We report calculated ionisation energy, minimum direct gap and mean nearest-neighbour distance for 8 single layers. Calculations used PBEsol in ABINIT 10.8.3.

| crystal | ionisation energy (eV) | minimum direct gap (eV) | mean nearest-neighbour distance (Å) |
|---|---|---|---|
| Ga3As2N | 4.734 | 0.24 | 2.01 |
| BAs | 4.961 | 0.75 | 1.94 |
| BP | 5.164 | 0.86 | 1.85 |
| AlSe | 5.897 | 2.59 | 2.45 |
| GeBr2 | 6.375 | 2.76 | 2.80 |
| PbI2 | 6.327 | 2.82 | 3.22 |
| PbBr2 | 6.928 | 3.10 | 3.03 |
| PbCl2 | 7.242 | 3.58 | 2.89 |

The data show a general trend of mean nearest-neighbour distance rising with minimum direct gap. For BP and Ga3As2N the trend does not hold: BP has the larger minimum direct gap (0.86 eV, 0.24 eV for Ga3As2N), and its mean nearest-neighbour distance of 1.85 Å is smaller than the 2.01 Å of Ga3As2N. A further deviation occurs for PbCl2 and PbI2. With minimum direct gap values of 3.58 eV and 2.82 eV, PbCl2 has the larger minimum direct gap, yet its mean nearest-neighbour distance (2.89 Å) is smaller than that of PbI2 (3.22 Å). Among the listed crystals, mean nearest-neighbour distance is largest for PbI2 (3.22 Å) and smallest for BP (1.85 Å).